### Outward shift of the neighbours, maximum shift of a host atom and maximum gap near the Fermi level of point defects in crystals that contain sulfur

Below are 8 point defects in crystals that contain sulfur, each with its outward shift of the neighbours, maximum shift of a host atom and maximum gap near the Fermi level as calculated with PBE in Quantum ESPRESSO 7.5.

```
crystal     crystal structure                                               defect  mean outward shift of neighbours (Å)  max. shift of a host atom (Å)  max. gap near the Fermi level (eV)
Cd4Te2SeS                P3m1           Te vacancy (site 1 of 2), cell of 31 atoms                                  -0.2                            0.8                               0.472
Zn6Te2Se3S               P3m1           Te vacancy (site 2 of 2), cell of 35 atoms                                  -0.2                            0.8                               0.646
In2CS                     R3m                          C vacancy, cell of 27 atoms                                   0.0                            0.7                               0.758
MgHgS2                    R3m  S vacancy (next to 3 Hg and 1 Mg), cell of 27 atoms                                  -0.3                            0.6                               1.324
SnPb2TeS2                P3m1                   S-on-Sn antisite, cell of 24 atoms                                   0.1                            0.2                               0.273
WS2                         –             S-on-W antisite, sheet, cell of 36 atoms                                   0.1                            0.1                               0.498
FeS2                     Pa-3                         Fe vacancy, cell of 23 atoms                                   0.1                            0.1                               0.255
ScCuS2                   P3m1                         Cu vacancy, cell of 35 atoms                                   0.0                            0.1                               1.016
```

- Crystals with a larger maximum gap near the Fermi level mostly have a smaller outward shift of the neighbours.
- Compare the C vacancy in In2CS and the Te vacancy in Cd4Te2SeS. The maximum gap near the Fermi level of the C vacancy in In2CS is larger, 0.758 eV against 0.472 eV, but its outward shift of the neighbours is larger: 0.0 Å against -0.2 Å.
- The maximum gap near the Fermi level ranges from 0.255 eV for the Fe vacancy in FeS2 up to 1.324 eV for the S vacancy in MgHgS2.